Below are the mean nearest-neighbour distance and surface energy of 9 films that contain molybdenum. We calculated them with EAM, using LAMMPS.

| crystal | crystal structure | film | mean nearest-neighbour distance (Å) | surface energy (J/m²) |
|---|---|---|---|---|
| WMo(110) | CsCl type | 17.8 Å | 2.7271 | 2.388 |
| W4Mo(0001) | R-3m | 13.7 Å | 2.6932 | 3.339 |
| TaWMo(100) | Fmm2 | 4.8 Å | 2.7216 | 2.617 |
| TiMo2(010) | Fmmm | 11.4 Å | 2.7248 | 1.902 |
| TaMo(110) | CsCl type | 4.5 Å | 2.7150 | 2.136 |
| TaMo2(001) | Cmcm | 9.0 Å | 2.7342 | 2.176 |
| Ta2CoMo(110) | Heusler | 8.9 Å | 2.6613 | 2.041 |
| WMo2(010) | Cmmm | 6.7 Å | 2.7079 | 2.460 |
| CoMo2(101) | I4/mcm | 7.4 Å | 2.4971 | 2.261 |

The mean nearest-neighbour distance ranges from 2.4971 Å for CoMo2(101) to 2.7342 Å for TaMo2(001). Sorting by mean nearest-neighbour distance does not sort by surface energy. In this set they seem unrelated. TaWMo(100) and TiMo2(010) have almost the same mean nearest-neighbour distance: 2.7216 Å and 2.7248 Å. Their surface energy differs clearly, 2.617 J/m² against 1.902 J/m².